Below are the effective electron mass, minimum direct gap, Poisson's ratio and Young's modulus for 7 crystals that contain yttrium, calculated with PBEsol as implemented in VASP 6.6.1.

| crystal | electron mass (mₑ) | minimum direct gap (eV) | Poisson's ratio | Young's modulus (GPa) |
|---|---|---|---|---|
| Y3GaO6 (R3) | 0.44 | 4.3 | 0.322 | 161.7 |
| YInSi2O7 (C2) | 0.46 | 3.6 | 0.323 | 155.7 |
| LiYS2 (I-42d) | 0.79 | 3.0 | 0.430 | 14.1 |
| CsYS2 (R-3m) | 0.46 | 2.5 | 0.249 | 68.9 |
| YGaN2 (R-3m) | 0.40 | 1.9 | 0.387 | 126.3 |
| YScInN3 (Imm2) | 0.38 | 1.5 | 0.257 | 265.5 |
| Y2ScGaN4 (C2/m) | 0.27 | 1.3 | 0.282 | 234.4 |

On the whole, a larger effective electron mass goes along with a lower Young's modulus in this set. This does not hold for Y3GaO6 and YGaN2: the effective electron mass of Y3GaO6 is larger (0.44 mₑ compared with 0.40 mₑ), but its Young's modulus is higher, 161.7 GPa against 126.3 GPa. The 3 crystals that contain nitrogen have a mean Young's modulus of 208.7 GPa, against 100.1 GPa for the rest. The Young's modulus spans from 14.1 GPa for LiYS2 up to 265.5 GPa for YScInN3.